We look at the mean nearest-neighbour distance and surface energy of 12 films with (010) faces. The numbers are calculated, not measured. The method is PET-OMAD-S, and the program is UPET.

| crystal | crystal structure | film | mean nearest-neighbour distance (Å) | surface energy (J/m²) |
|---|---|---|---|---|
| W5Mo(010) | Cmmm | 4.5 Å | 2.59 | 3.267 |
| Nb6AsP5(010) | Imm2 | 5.0 Å | 2.47 | 2.956 |
| TiW2(010) | Cmmm | 20.2 Å | 2.67 | 2.750 |
| TaNbP2(010) | Pc | 14.1 Å | 2.48 | 2.425 |
| PtIrSi2(010) | P2_1/m | 7.1 Å | 2.34 | 2.042 |
| Zr3Hf2C2N3(010) | Immm | 9.1 Å | 2.21 | 1.584 |
| SrAl2Ga2(010) | Imm2 | 6.7 Å | 2.74 | 0.750 |
| AlGa4InAs6(010) | Cm | 6.1 Å | 2.46 | 0.634 |
| BaSeO3(010) | P2_1/m | 8.5 Å | 1.90 | 0.483 |
| ZnCd2Se2S(010) | Cm | 4.2 Å | 2.37 | 0.314 |
| Cd3TeSeS(010) | Imm2 | 8.8 Å | 2.57 | 0.297 |
| InTe(010) | C2/m | 8.8 Å | 2.85 | 0.245 |

InTe(010) has the largest mean nearest-neighbour distance here, 2.85 Å. BaSeO3(010) has the smallest, 1.90 Å. There is no clear tendency linking the surface energy to the mean nearest-neighbour distance here.